Below are density and density of states near the Fermi level of 10 crystals that contain thorium. All values come from r2SCAN+SOC calculations run in the unnamed plane-wave code.

| crystal | density (g/cm³) | DOS within 0.2 eV of the Fermi level (states/eV per atom) |
|---|---|---|
| Th2Al (I4/mcm) | 9.632 | 0.906 |
| Th3Pb2 (P4/mbm) | 11.673 | 0.896 |
| ThTe (rock salt) | 9.455 | 0.819 |
| Th3Si2 (P4/mbm) | 9.734 | 0.772 |
| ThSi2 (fluorite) | 6.065 | 0.689 |
| ThSe (rock salt) | 9.836 | 0.682 |
| Th2Si (I4/mcm) | 10.011 | 0.662 |
| ThN (rock salt) | 11.833 | 0.462 |
| ThCu2Pb2 (P4/nmm) | 11.635 | 0.291 |
| ThCu2Ge2 (P4/nmm) | 9.543 | 0.259 |

In this set, the density of states near the Fermi level does not follow the density in any clear way. Mean density: 8.603 g/cm³ for the 3 crystals that contain silicon, 10.515 g/cm³ for the rest. The density ranges from 6.065 g/cm³ for ThSi2 to 11.833 g/cm³ for ThN. Th2Al (density 9.632 g/cm³, density of states near the Fermi level 0.906 states/eV per atom) and ThCu2Ge2 (density 9.543 g/cm³, density of states near the Fermi level 0.259 states/eV per atom) match in density but not in density of states near the Fermi level.